Computed values of phonon-limited resistivity at 300 K and density for crystals that contain palladium

Calculations with PBEsol in the unnamed code were carried out for 7 crystals that contain palladium. The table gives the resulting phonon-limited resistivity at 300 K and density.

```
crystal,resistivity from phonons at 300 K (μΩ cm),density (g/cm³)
Cu3Pd (P6_3/mmc),3.07,10.1
AgPd (WC type),3.35,11.5
InAu2Pd (P4/mmm),12.53,15.0
MgPd3 (I4/mmm),12.73,9.5
NiPdSi2 (Pmc2_1),13.75,7.0
Ti2Pd (I4/mmm),15.00,7.2
SrPd5 (P6/mmm),18.76,9.5
```

The phonon-limited resistivity at 300 K and the density tend to move in opposite directions: where the phonon-limited resistivity at 300 K is higher, the density is mostly lower. Comparing InAu2Pd with Cu3Pd gives a counterexample. The phonon-limited resistivity at 300 K is higher for InAu2Pd (12.53 μΩ cm against 3.07 μΩ cm), while the density is higher (15.0 g/cm³ against 10.1 g/cm³). With values of 12.53 μΩ cm and 12.73 μΩ cm, InAu2Pd and MgPd3 hardly differ in phonon-limited resistivity at 300 K. Their density, however, is 15.0 g/cm³ and 9.5 g/cm³ respectively.